The rows hold 8 crystals of space group P4/mmm that contain oxygen. Their volumes per atom are calculated values, obtained with MACE-MPA-0 in MACE. Unlike the other values, mean atomic mass is taken directly from the formula.

```
crystal    volume per atom (Å³)  mean atomic mass (u)
Sr2CuTeO2                  19.9                  66.4
BaHf3O6                    14.3                  76.9
BaTaNO2                    14.3                  72.9
Sr2FeSnO6                  13.0                  44.6
CaCoO2                     12.3                  32.8
La2VNiO6                   12.1                  48.3
Ti2GaCuO6                  11.4                  32.5
LiMg6GaO8                   9.6                  21.9
```

- Sort the rows by volume per atom, and the mean atomic mass mostly rises along with it.
- Exceptions exist. Take Sr2CuTeO2: its volume per atom, 19.9 Å³, is larger than that of BaHf3O6, 14.3 Å³. Yet its mean atomic mass, 66.4 u, is lower than that of BaHf3O6, 76.9 u.
- The volume per atom ranges from 9.6 Å³ for LiMg6GaO8 to 19.9 Å³ for Sr2CuTeO2.

Some of these crystals exist only on paper. Calculations of this kind do not show which ones can be made.